For this table we took 12 films with (100) faces and ran r2SCAN calculations in the unnamed plane-wave code to get their electron affinity, band gap, ionisation energy and mean nearest-neighbour distance.

| crystal | crystal structure | film | electron affinity (eV) | band gap (eV) | ionisation energy (eV) | mean nearest-neighbour distance (Å) |
|---|---|---|---|---|---|---|
| ZrO2(100) | P2_1/c | 5.1 Å | 3.754 | 3.884 | 7.6 | 2.0060 |
| Na3VO4(100) | I-42m | 12.5 Å | 2.667 | 2.975 | 5.6 | 1.9059 |
| Sr5TeSe4(100) | I4/m | 5.0 Å | 1.726 | 2.969 | 4.7 | 3.0130 |
| TiO2(100) | Pbcn | 11.3 Å | 5.204 | 2.899 | 8.1 | 1.8460 |
| GeO2(100) | rutile | 13.3 Å | 5.921 | 2.827 | 8.7 | 1.8544 |
| Zn2CdTe3(100) | I-4m2 | 8.8 Å | 3.381 | 2.062 | 5.4 | 2.6404 |
| Cd3SeS2(100) | Imm2 | 6.3 Å | 3.966 | 2.059 | 6.0 | 2.5077 |
| Zn3Hg2Se5(100) | Imm2 | 6.2 Å | 4.126 | 1.650 | 5.8 | 2.4551 |
| ZnO(100) | P4_2/mnm | 8.3 Å | 4.139 | 1.539 | 5.7 | 1.8864 |
| MgCdHg3S5(100) | Imm2 | 8.3 Å | 4.570 | 1.433 | 6.0 | 2.4663 |
| Sr2Ca2Bi2O(100) | Imm2 | 9.6 Å | 2.502 | 0.476 | 3.0 | 2.7175 |
| LaCoSi(100) | P4/nmm | 4.0 Å | 2.620 | 0.389 | 3.0 | 2.2562 |

When we lined up mean nearest-neighbour distance against electron affinity, the crystals with a larger mean nearest-neighbour distance mostly had a smaller electron affinity, though not in every case. MgCdHg3S5(100) and Na3VO4(100) were among the cases that broke the trend. With 2.4663 Å, MgCdHg3S5(100) had a mean nearest-neighbour distance that was larger than the 1.9059 Å of Na3VO4(100), and still its electron affinity of 4.570 eV was larger than the 2.667 eV of Na3VO4(100). Likewise, when we put Cd3SeS2(100) next to LaCoSi(100), Cd3SeS2(100) had the larger mean nearest-neighbour distance at 2.5077 Å compared with 2.2562 Å, but for electron affinity it was the other way round from what the trend suggested, with 3.966 eV for Cd3SeS2(100) being larger than 2.620 eV for LaCoSi(100). The mean nearest-neighbour distance alone did not settle the electron affinity. GeO2(100) at 1.8544 Å and ZnO(100) at 1.8864 Å were close in mean nearest-neighbour distance, yet their electron affinities were 5.921 eV and 4.139 eV.